The following table gives effective hole mass, effective electron mass and formation energy for 16 crystals that contain zinc. The values were obtained from PBEsol calculations performed with VASP.

| crystal | hole mass (mₑ) | electron mass (mₑ) | formation energy (eV/atom) |
|---|---|---|---|
| Ca2ZnO3 (P-3m1) | 0.879 | 0.374 | -2.4731 |
| Zn3HgTeSe3 (Cm) | 0.151 | 0.047 | -0.4589 |
| Mg3ZnSi2Sn2O12 (P1) | 2.557 | 0.358 | -2.3174 |
| ZnCd3Se8 (R-3) | 0.366 | 0.263 | -0.3228 |
| ZnCd2HgS4 (Pc) | 0.218 | 0.085 | -0.5445 |
| Zn2Cd2TeSe3 (R3m) | 0.171 | 0.063 | -0.5285 |
| Zn5HgSe6 (Pm) | 0.175 | 0.063 | -0.5743 |
| Mg2ZnO3 (C2/m) | 1.425 | 0.298 | -2.3496 |
| K4ZnCd3O6 (P1) | 0.619 | 0.196 | -1.2283 |
| MgZnSiSnO6 (R3) | 2.872 | 0.300 | -2.1795 |
| Zn8TeSeS6 (Cm) | 0.344 | 0.148 | -0.7122 |
| Mg2ZnO3 (P3m1) | 0.988 | 0.288 | -2.3012 |
| Mg2ZnCdHg2Te6 (Pmn2_1) | 0.167 | 0.062 | -0.4304 |
| ZnPbS2 (P3m1) | 0.559 | 0.413 | -0.4883 |
| ZnGa2SiAs4 (I-42m) | 0.129 | 0.051 | -0.2410 |
| MgZnCd2Se4 (Pm) | 0.281 | 0.099 | -0.7397 |

Effective electron mass and effective hole mass broadly go together in this set, with a larger effective electron mass usually matched by a larger effective hole mass. The tendency does not hold for ZnPbS2 compared with Mg2ZnO3 (C2/m). Although the effective electron mass of ZnPbS2 is larger, 0.413 mₑ as opposed to 0.298 mₑ, its effective hole mass of 0.559 mₑ is smaller than the 1.425 mₑ of Mg2ZnO3 (C2/m). In terms of effective hole mass, MgZnSiSnO6 (2.872 mₑ) and ZnGa2SiAs4 (0.129 mₑ) mark the two ends of the range. Mg2ZnO3 (C2/m) and MgZnSiSnO6 have nearly the same effective electron mass (0.298 mₑ and 0.300 mₑ) but clearly different values of effective hole mass (1.425 mₑ and 2.872 mₑ).